**Calculated mean nearest-neighbour distance, bulk modulus and Poisson's ratio for crystals that contain zirconium**

The table listed the mean nearest-neighbour distance, bulk modulus and Poisson's ratio of 15 crystals that contain zirconium, calculated with EAM in LAMMPS.

| crystal | mean nearest-neighbour distance (Å) | bulk modulus (GPa) | Poisson's ratio |
|---|---|---|---|
| Mg7Zr (Fm-3m) | 3.14 | 52.5 | 0.31 |
| Zr2TiAl (P4/mmm) | 3.04 | 87.4 | 0.38 |
| ZrAg5 (P4/mmm) | 2.90 | 99.1 | 0.38 |
| MgZr2Ti (P4/mmm) | 3.03 | 101.8 | 0.35 |
| MgZr3 (Cu3Au type) | 3.17 | 106.7 | 0.36 |
| ZrAg (R-3m) | 3.07 | 108.6 | 0.38 |
| ZrTiCu2 (P4/mmm) | 2.69 | 119.0 | 0.34 |
| ZrNi3 (Cu3Au type) | 2.63 | 134.2 | 0.32 |
| ZrAu7Pt (Imm2) | 2.87 | 146.5 | 0.43 |
| ZrTa (CsCl type) | 2.97 | 148.5 | 0.34 |
| Zr2FeNi3 (R-3m) | 2.57 | 162.2 | 0.30 |
| ZrCo2 (cubic Laves) | 2.59 | 162.4 | 0.33 |
| ZrTaMo (Cmmm) | 2.82 | 181.5 | 0.34 |
| ZrPt8 (I4/mmm) | 2.76 | 205.1 | 0.43 |
| ZrTiW12 (Cmmm) | 2.73 | 264.4 | 0.29 |

A higher bulk modulus mostly went together with a smaller mean nearest-neighbour distance. The tendency did not hold for ZrTaMo and ZrNi3. With a higher bulk modulus (181.5 GPa against 134.2 GPa), ZrTaMo nevertheless had the larger mean nearest-neighbour distance of the two (2.82 Å against 2.63 Å). No crystal in the table exceeded MgZr3 in mean nearest-neighbour distance, which came to 3.17 Å, and none fell below Zr2FeNi3, at 2.57 Å.